**Crystals that contain gallium: density and mean nearest-neighbour distance**

The density and mean nearest-neighbour distance of 20 crystals that contain gallium were calculated with PBE+D3(BJ), using VASP, and are collected in the table. The mean atomic mass needs no calculation beyond the formula itself.

| crystal | mean atomic mass (u) | density (g/cm³) | mean nearest-neighbour distance (Å) |
|---|---|---|---|
| GaCuO2 (P6_3/mmc) | 41 | 6.15 | 1.8981 |
| GaB5As2N4 (Amm2) | 27 | 3.65 | 1.5759 |
| GaSbAsN (R3m) | 70 | 6.03 | 2.3062 |
| GaTlSeS (P-3m1) | 96 | 6.22 | 2.5388 |
| ScGaS3 (P3m1) | 42 | 3.34 | 2.3503 |
| GaInTeSe (R3m) | 98 | 5.49 | 2.6466 |
| GaIn2Te4 (P3m1) | 116 | 5.77 | 2.7873 |
| Ga2Hg2TeSe3 (P3m1) | 113 | 7.38 | 2.5950 |
| AlGaSbN (R3m) | 58 | 5.41 | 2.1148 |
| MnGa2S4 (R3m) | 46 | 3.85 | 2.3171 |
| GaIn3As4 (Amm2) | 89 | 5.46 | 2.5578 |
| Ga2CdSnO6 (P-3m1) | 47 | 6.22 | 1.9757 |
| Ga8Te4SeS3 (P3m1) | 78 | 4.96 | 2.4836 |
| Ga4PN3 (P-43m) | 44 | 5.41 | 2.0405 |
| GaCl (R-3m) | 53 | 3.51 | 2.6384 |
| GaAuTeSe (P-6m2) | 118 | 7.02 | 2.5224 |
| GaSbI (P-3m1) | 106 | 6.09 | 2.9217 |
| GaAgH4O4 (P2/m) | 25 | 4.45 | 1.2199 |
| Ga2SeS (P6_3mc) | 63 | 4.52 | 2.4085 |
| GaAuTeS (R3m) | 107 | 6.95 | 2.4066 |

The largest mean nearest-neighbour distance belongs to GaSbI (2.9217 Å) and the smallest to GaAgH4O4 (1.2199 Å). On the whole, the mean nearest-neighbour distance is larger where the mean atomic mass is higher. Compare GaAuTeS with GaCl: the mean atomic mass is 107 u and 53 u respectively, so GaAuTeS has the higher mean atomic mass, yet its mean nearest-neighbour distance is smaller (2.4066 Å against 2.6384 Å). Calculations of this kind do not show whether all of these crystals can be made, and some exist only on paper.